Calculated values of net spin moment per atom, layer spacing and mean nearest-neighbour distance for a set of sheets that contain vanadium

We ran rev-vdW-DF2 calculations in VASP for 7 sheets that contain vanadium, and the table shows the resulting net spin moment per atom, layer spacing and mean nearest-neighbour distance.

```
crystal                     form  net moment per atom (μB)  layer spacing (Å)  mean nearest-neighbour distance (Å)
VTe2      turned 180°, Te over V                     0.307             6.8450                                2.704
VS2                     2 layers                     0.276             5.9623                                2.351
VCrCl2O2                2 layers                     0.833             7.7800                                2.089
VBr3                    2 layers                     0.500             6.0963                                2.528
VTeSe                   2 layers                     0.293             6.3033                                2.561
VCrCl6                  2 layers                     0.625             5.7307                                2.348
HfVTe4                  2 layers                     0.228             6.6264                                2.769
```

On the whole, mean nearest-neighbour distance and net spin moment per atom move in opposite directions here: a larger mean nearest-neighbour distance usually comes with a smaller net spin moment per atom. The trend does not hold for VTe2 and VS2. VTe2 has a larger mean nearest-neighbour distance than VS2 (2.704 Å and 2.351 Å). Its net spin moment per atom of 0.307 μB is still larger than the 0.276 μB of VS2. VS2 and VCrCl6 have nearly the same mean nearest-neighbour distance (2.351 Å and 2.348 Å), but their net spin moments per atom clearly differ: 0.276 μB against 0.625 μB.